The table lists the elastic constant C12 and band gap of 9 crystals of three elements, calculated with LDA in GPAW 26.7.0. Measured band gaps are usually larger than those calculated with LDA.

| crystal | structure | C12 (GPa) | band gap (eV) |
|---|---|---|---|
| BPSe4 | I-4 | 1 | 0.78 |
| TiAlAu | half-Heusler | 111 | 0.77 |
| In4SbP3 | I-42m | 51 | 0.21 |
| CdPb2Se3 | P-3m1 | 48 | 0.17 |
| MgTiB4 | P6/mmm | 48 | 0.00 |
| WSiGe | I4mm | 141 | 0.00 |
| HfNbN2 | P4/mmm | 334 | 0.00 |
| ZrZnCu2 | Heusler | 134 | 0.00 |
| TiZnCu2 | Heusler | 150 | 0.00 |

As a tendency, the elastic constant C12 and the band gap move in opposite directions. An exception appears when TiAlAu is compared with MgTiB4. With an elastic constant C12 of 111 GPa against 48 GPa, TiAlAu has the higher elastic constant C12, while its band gap (0.77 eV) is larger than that of MgTiB4 (0.00 eV). HfNbN2 has the highest elastic constant C12 in the set, 334 GPa, while BPSe4 has the lowest elastic constant C12, 1 GPa.